## Results for crystals of space group Pmm2: volume per atom and density of states near the Fermi level

The table gives volume per atom and density of states near the Fermi level for 16 crystals of space group Pmm2, calculated with PBE in VASP.

| crystal | volume per atom (Å³) | DOS within 0.2 eV of the Fermi level (states/eV per atom) |
|---|---|---|
| Fe2Co3Ni2Pd | 11.71 | 0.780 |
| MnNi4Pt2Ru | 12.93 | 1.231 |
| Fe2Ni3Pd2Pt | 13.02 | 0.845 |
| TiVCu2 | 13.57 | 0.800 |
| VWSi2 | 14.12 | 0.646 |
| NiIrW2 | 14.40 | 0.681 |
| YInSb2N4 | 14.99 | 0.160 |
| Ti2NbMoSi4 | 15.09 | 0.508 |
| Ti2TaMoSi4 | 15.14 | 0.438 |
| TiMo | 16.10 | 1.135 |
| HfTa3Si4 | 16.51 | 0.454 |
| Ta3Mn3Sb2 | 16.68 | 0.640 |
| ZrTaSiGe | 17.58 | 0.433 |
| Cd3Pt3Sn2 | 21.59 | 0.368 |
| MgCuPCl | 22.82 | 0.256 |
| CsGaTeSe | 39.69 | 0.127 |

The lowest density of states near the Fermi level is that of CsGaTeSe, 0.127 states/eV per atom. The highest is that of MnNi4Pt2Ru, 1.231 states/eV per atom. A higher density of states near the Fermi level tends to go with a smaller volume per atom, though not in every case. TiMo and VWSi2 are an exception. The density of states near the Fermi level of TiMo, 1.135 states/eV per atom, exceeds that of VWSi2, 0.646 states/eV per atom, yet the volume per atom of TiMo is larger: 16.10 Å³ against 14.12 Å³.

Volumes from PBE tend to be a little larger than measured ones. Densities are therefore slightly too low.